**The work function and density of states near the Fermi level of films with (110) faces**

My calculations with LDA in VASP 6.6.1 gave the work function and density of states near the Fermi level of the 10 films with (110) faces shown in the table. All structures were taken from an earlier relaxation with PBE.

```
crystal	crystal structure	film	work function (eV)	DOS within 0.2 eV of the Fermi level (states/eV per atom)
V(110)	–	11 Å, V at the surface	5.00	1.7
Fe(110)	bcc	22.0 Å	5.12	1.1
TiTaRe2(110)	Heusler	8.9 Å	4.97	0.9
TiNbSi4(110)	F222	4.2 Å	4.38	0.8
TiAlNi2(110)	Heusler	8.3 Å	4.48	0.8
MoSiGe(110)	I4mm	7.0 Å	4.50	0.7
TiN(110)	rock salt	9.0 Å	3.46	0.4
LiAg2Ge(110)	Heusler	4.5 Å	4.18	0.3
ZrTaC2(110)	P4/mmm	6.9 Å	3.67	0.3
KNaAu2(110)	P4/mmm	10.7 Å	3.16	0.2
```

The density of states near the Fermi level ranges from 0.2 states/eV per atom for KNaAu2(110) to 1.7 states/eV per atom for V(110). As far as I can see, the density of states near the Fermi level tends to be higher where the work function is larger, with some exceptions. For MoSiGe(110) and TiNbSi4(110), the relation is reversed. The work function of MoSiGe(110) is larger (4.50 eV against 4.38 eV), but its density of states near the Fermi level is lower (0.7 states/eV per atom against 0.8 states/eV per atom).